We calculated the mean nearest-neighbour distance, maximum atomic spin moment and density of 10 crystals of space group Pm with PBEsol, using the unnamed plane-wave code, and collect the values below.

```
crystal      mean nearest-neighbour distance (Å)  max. spin moment of an atom (μB)  density (g/cm³)
Zr2TaVC2N2                                  2.19                              0.17            8.662
VSnN2F2                                     1.98                              0.69            5.300
V2Pd3PtGe2                                  2.59                              1.18           11.048
Nb2VWO8                                     1.97                              1.21            6.876
HfCdFe2Re2                                  2.62                              1.66           14.300
Co3NiCu4                                    2.44                              1.67            9.362
Ti3Nb2Cr3N8                                 2.07                              1.83            6.682
Co10NiPd5                                   2.45                              1.86           10.306
Zn3CoO4                                     1.96                              2.22            5.673
Fe7Ni3Pt4                                   2.51                              2.78           12.954
```

The density spans from 5.300 g/cm³ for VSnN2F2 to 14.300 g/cm³ for HfCdFe2Re2. In most pairs of crystals, the one with the higher density also has the larger mean nearest-neighbour distance.

Compare Nb2VWO8 and VSnN2F2: the density is 6.876 g/cm³ for Nb2VWO8 and 5.300 g/cm³ for VSnN2F2, while the mean nearest-neighbour distance is 1.97 Å and 1.98 Å. Against the tendency, the mean nearest-neighbour distance of Nb2VWO8 is smaller. Averaged over the 3 crystals that contain nitrogen, the density is 6.881 g/cm³. The remaining crystals average 10.074 g/cm³.